Mean nearest-neighbour distance, maximum atomic spin moment and work function of films with (100) faces

Below you will find 14 films with (100) faces with their mean nearest-neighbour distance, maximum atomic spin moment and work function, all of them computed with PBE in VASP.

| crystal | crystal structure | film | mean nearest-neighbour distance (Å) | max. spin moment of an atom (μB) | work function (eV) |
|---|---|---|---|---|---|
| FeCoNi(100) | Imm2 | 6.2 Å | 2.40 | 2.929 | 4.327 |
| Fe2Ni3(100) | C2/m | 3.6 Å | 2.41 | 2.838 | 4.533 |
| NiCuAuPt3(100) | – | 9 Å, Ni at the surface | 2.56 | 0.888 | 4.899 |
| VMnP(100) | P4/nmm | 3.5 Å | 2.39 | 3.258 | 4.332 |
| FeNi4(100) | C2/m | 7.2 Å | 2.44 | 2.807 | 4.765 |
| CoNiPt(100) | Imm2 | 6.6 Å | 2.48 | 2.044 | 4.603 |
| CoNiPd(100) | I4mm | 3.9 Å | 2.41 | 1.986 | 4.477 |
| MgMn2Ir(100) | Ama2 | 4.5 Å | 2.59 | 3.797 | 4.047 |
| Al3In2Co5Cu5(100) | – | 7 Å, In at the surface | 2.50 | 1.354 | 4.258 |
| NaMnP(100) | P4/nmm | 5.6 Å | 2.51 | 2.863 | 3.145 |
| Co4Ir(100) | C2/m | 10.9 Å | 2.46 | 1.866 | 4.576 |
| TiAu3(100) | I4/mmm | 4.3 Å | 2.74 | 0.429 | 4.917 |
| Ti3CuSi2(100) | – | 10 Å, Cu at the surface | 2.44 | 0.515 | 3.071 |
| VO2(100) | P4_2/mnm | 4.6 Å | 1.80 | 1.039 | 5.521 |

The maximum atomic spin moment does not follow the mean nearest-neighbour distance in any obvious pattern here. Al3In2Co5Cu5(100) and NaMnP(100) are a useful pair here: almost the same mean nearest-neighbour distance (2.50 Å versus 2.51 Å), but a clearly different maximum atomic spin moment (1.354 μB versus 2.863 μB). Of all the crystals here, TiAu3(100) has the largest mean nearest-neighbour distance (2.74 Å), while VO2(100) has the smallest (1.80 Å).